Computed maximum atomic spin moment, mean nearest-neighbour distance and formation energy for crystals that contain bismuth

The table that follows reports the maximum atomic spin moment, mean nearest-neighbour distance and formation energy of 8 crystals that contain bismuth, each calculated with WC in SIESTA 5.4.2.

| crystal | max. spin moment of an atom (μB) | mean nearest-neighbour distance (Å) | formation energy (eV/atom) |
|---|---|---|---|
| MnBi (NiAs type) | 3.544 | 2.8455 | 0.2792 |
| KFe2BiAs (I4mm) | 2.064 | 2.6326 | -0.0342 |
| InNi4Bi (F-43m) | 0.000 | 2.6139 | 0.1770 |
| Co3Bi2S2 (C2/m) | 0.422 | 2.3128 | -0.2577 |
| BiFeO3 (R3c) | 3.741 | 2.0250 | -1.4375 |
| AlFeBi2O6 (R3) | 3.959 | 2.0222 | -1.8257 |
| TiFeRuBiO6 (R3) | 3.613 | 2.0138 | -1.6335 |
| TiFe2BiO6 (R3) | 3.802 | 1.9848 | -1.7565 |

The formation energy and the maximum atomic spin moment largely run against each other, so a higher formation energy mostly comes with a smaller maximum atomic spin moment. Compare MnBi with Co3Bi2S2. The formation energy is higher for MnBi (0.2792 eV/atom against -0.2577 eV/atom), but the maximum atomic spin moment of MnBi is larger (3.544 μB against 0.422 μB).

The largest maximum atomic spin moment in the table belongs to AlFeBi2O6 (3.959 μB), and the smallest belongs to InNi4Bi (0.000 μB). Of the entries, 4 crystals contain oxygen, and their mean maximum atomic spin moment is 3.779 μB, whereas the remaining crystals average 1.508 μB.